# Results for films with (11-20) faces: electron affinity, ionisation energy and band gap

The electron affinity, ionisation energy and band gap shown here for 12 films with (11-20) faces come from HSE06@PBE calculations run in GPAW 26.7.0. Relaxation of the structures had been done with PBEsol in advance.

| crystal | crystal structure | film | electron affinity (eV) | ionisation energy (eV) | band gap (eV) |
|---|---|---|---|---|---|
| InAlN2(11-20) | R3m | 6.6 Å | 4.072 | 6.10 | 2.033 |
| Zn3CdO4(11-20) | P3m1 | 8.2 Å | 4.761 | 7.25 | 2.491 |
| CsBiBrF5(11-20) | – | 8 Å, Br at the surface | 5.537 | 8.66 | 3.118 |
| Al2O3(11-20) | R3m | 6.0 Å | 2.233 | 8.05 | 5.818 |
| Ag2IBr(11-20) | R3m | 6.7 Å | 3.582 | 6.57 | 2.988 |
| Na2HCl(11-20) | R-3m | 5.6 Å | 1.331 | 5.35 | 4.014 |
| AlBN2(11-20) | P3m1 | 12.8 Å | 2.267 | 5.32 | 3.056 |
| CaPbTe2(11-20) | – | 9 Å, Te at the surface | 2.968 | 4.94 | 1.972 |
| NaLiCl2(11-20) | R-3m | 7.5 Å | 1.510 | 7.57 | 6.057 |
| AlP(11-20) | wurtzite | 9.7 Å | 3.653 | 6.27 | 2.618 |
| AlIn2Sb3(11-20) | P3m1 | 6.8 Å | 4.410 | 4.98 | 0.571 |
| Mg3P2(11-20) | P-3m1 | 12.4 Å | 3.063 | 4.69 | 1.631 |

Crystals with a larger band gap mostly have a higher ionisation energy as well. Against the tendency, Na2HCl(11-20) has a larger band gap than Zn3CdO4(11-20) (4.014 eV against 2.491 eV) and still an ionisation energy that is lower, 5.35 eV against 7.25 eV. With 8.66 eV, CsBiBrF5(11-20) has the highest ionisation energy listed, while Mg3P2(11-20) has the lowest at 4.69 eV.